Films that contain aluminium: calculated mean nearest-neighbour distance, density of states near the Fermi level and surface energy

The table lists the mean nearest-neighbour distance, density of states near the Fermi level and surface energy of 9 films that contain aluminium. All values were calculated with PBEsol in the unnamed code.

| crystal | crystal structure | film | mean nearest-neighbour distance (Å) | DOS within 0.2 eV of the Fermi level (states/eV per atom) | surface energy (J/m²) |
|---|---|---|---|---|---|
| Lu2AlGaB8(010) | Amm2 | 9.2 Å | 1.953 | 0.3 | 2.97 |
| Al2CuAg(110) | Pmmm | 6.1 Å | 2.598 | 0.4 | 1.08 |
| AlCu(100) | C2/m | 7.6 Å | 2.537 | 0.4 | 1.45 |
| TiAl4Mo(001) | C2/m | 18.1 Å | 2.641 | 0.5 | 1.86 |
| TiV3Al2C2(11-20) | P3m1 | 4.4 Å | 2.119 | 0.6 | 2.88 |
| La2Al2GaAs(010) | Imm2 | 4.3 Å | 2.677 | 0.8 | 1.05 |
| NbAlMo(11-20) | P3m1 | 9.0 Å | 2.632 | 0.9 | 2.36 |
| Al2RhOs(110) | Heusler | 4.2 Å | 2.565 | 1.2 | 2.68 |
| VAlCo2(110) | Heusler | 4.0 Å | 2.299 | 1.2 | 2.38 |

With 2.537 Å and 2.565 Å, the mean nearest-neighbour distances of AlCu(100) and Al2RhOs(110) are close. Their densities of states near the Fermi level of 0.4 states/eV per atom and 1.2 states/eV per atom are not. Within this table, the mean nearest-neighbour distance and the density of states near the Fermi level show no evident correlation.